Overview of maximum atomic spin moment and shear modulus in crystals of the CsCl type

Unnamed-code calculations at the r2SCAN level provide the maximum atomic spin moment and shear modulus listed here for 6 crystals of the CsCl type.

| crystal | max. spin moment of an atom (μB) | shear modulus (GPa) |
|---|---|---|
| MnAu | 4.21 | 33 |
| FeCo | 3.10 | 117 |
| FeMo | 2.58 | 73 |
| TiCo | 1.39 | 89 |
| CoGe | 1.00 | 38 |
| ZrCu | 0.39 | 38 |

With 117 GPa, FeCo has the highest shear modulus listed, while MnAu has the lowest at 33 GPa. For this set of crystals, maximum atomic spin moment and shear modulus vary without any clear connection. The 3 crystals that contain cobalt have a mean shear modulus of 81 GPa, the others one of 48 GPa.